### Maximum shift of a host atom, density of states near the Fermi level and outward shift of the neighbours of vanadium vacancies

For 6 vanadium vacancies, the maximum shift of a host atom, density of states near the Fermi level and outward shift of the neighbours were calculated with PBEsol in GPAW, and the results are collected below.

```
crystal	crystal structure	defect	max. shift of a host atom (Å)	DOS within 0.4 eV of the Fermi level (states/eV per atom)	mean outward shift of neighbours (Å)
VS2	–	V vacancy, sheet, cell of 35 atoms	0.088	0.521	-0.024
VGe3	Pm-3n	V vacancy, cell of 31 atoms	0.013	0.662	0.005
VPtSi	half-Heusler	V vacancy, cell of 23 atoms	0.098	0.699	0.098
VAl	WC type	V vacancy, cell of 35 atoms	0.138	0.817	0.042
V	bcc	V vacancy, cell of 31 atoms	0.153	1.488	-0.153
ZrV2	cubic Laves	V vacancy, cell of 23 atoms	0.185	1.585	-0.160
```

The largest maximum shift of a host atom belongs to the V vacancy in ZrV2 (0.185 Å) and the smallest to the V vacancy in VGe3 (0.013 Å). Crystals with a larger maximum shift of a host atom tend to have a higher density of states near the Fermi level as well. Not every pair fits, however. Compared with the V vacancy in VGe3, the V vacancy in VS2 has the larger maximum shift of a host atom, 0.088 Å against 0.013 Å, and still its density of states near the Fermi level of 0.521 states/eV per atom is lower than the 0.662 states/eV per atom of the V vacancy in VGe3.